# Young's modulus, longitudinal speed of sound and volume per atom of crystals that contain lithium

I calculated Young's modulus, longitudinal speed of sound and volume per atom for 12 crystals that contain lithium with PET-OMAD-S, using UPET. The results are collected in the table below.

| crystal | structure | Young's modulus (GPa) | longitudinal speed of sound (km/s) | volume per atom (Å³) |
|---|---|---|---|---|
| LiF | wurtzite | 55 | 6.15 | 9.971 |
| Li2NbF6 | P-31m | 81 | 5.18 | 10.770 |
| Li7Ge2 | Cmmm | 58 | 5.14 | 14.751 |
| LiCdP | half-Heusler | 91 | 4.87 | 18.345 |
| Li3Ga2 | R-3m | 72 | 4.67 | 14.670 |
| Li2Ge5 | P4/mbm | 75 | 4.22 | 16.329 |
| LiMoSe2 | R-3m | 85 | 4.13 | 17.014 |
| LiGa3 | Cu3Au type | 46 | 3.92 | 15.863 |
| LiAlPI | R3m | 23 | 3.18 | 25.346 |
| LiTlGe | half-Heusler | 54 | 3.13 | 22.024 |
| LiIn2BiSe2 | I-4m2 | 27 | 2.83 | 29.475 |
| RbLi3I4 | Pm-3m | 23 | 2.81 | 33.978 |

- The largest value of longitudinal speed of sound in this set, 6.15 km/s, is that of LiF. The smallest, 2.81 km/s, is that of RbLi3I4.
- Sorting by volume per atom shows a tendency: the crystals with a larger volume per atom mostly have a lower longitudinal speed of sound.
- LiCdP and LiGa3 are an exception. LiCdP has the larger volume per atom (18.345 Å³ against 15.863 Å³). Yet its longitudinal speed of sound is higher, at 4.87 km/s against 3.92 km/s.